Crystals of four elements: minimum direct gaps

The table lists the minimum direct gaps of 11 crystals of four elements, calculated with vdW-DF-cx in Quantum ESPRESSO 7.5. Before these calculations, the structures were relaxed with PBEsol. The mean atomic mass requires no calculation beyond the formula.

```
crystal     structure  minimum direct gap (eV)  mean atomic mass (u)
K2LaLuTe4        C2/m                      1.5                 112.8
CsGeI2Br       P4/mmm                      0.4                 107.8
K2LaYTe4         C2/m                      1.5                 102.1
CsGeI2Cl       P4/mmm                      0.3                  99.0
K2LaScTe4        C2/m                      1.2                  96.6
CsGeI2F        P4/mmm                      0.6                  95.7
AgBi2S3Cl      P2_1/m                      1.2                  93.9
ScGa2InN4       P-42m                      1.8                  44.4
GaCu2BS4          I-4                      1.8                  42.0
Li2TaNbO6          R3                      3.6                  38.4
SrCa2Ti3O9       Amm2                      2.4                  30.4
```

The minimum direct gap ranges from 0.3 eV for CsGeI2Cl to 3.6 eV for Li2TaNbO6. In most cases, a crystal whose mean atomic mass is higher has a smaller minimum direct gap. K2LaLuTe4 and CsGeI2F run against this tendency. K2LaLuTe4 has the higher mean atomic mass, 112.8 u against 95.7 u, but its minimum direct gap, 1.5 eV, is larger than the 0.6 eV of CsGeI2F. For the 3 crystals that contain germanium, the minimum direct gap averages 0.4 eV, compared with 1.9 eV for all others. The minimum direct gap neither rises nor falls steadily along CsGeI2F 0.6 eV, CsGeI2Cl 0.3 eV, CsGeI2Br 0.4 eV, where only one element changes down a group.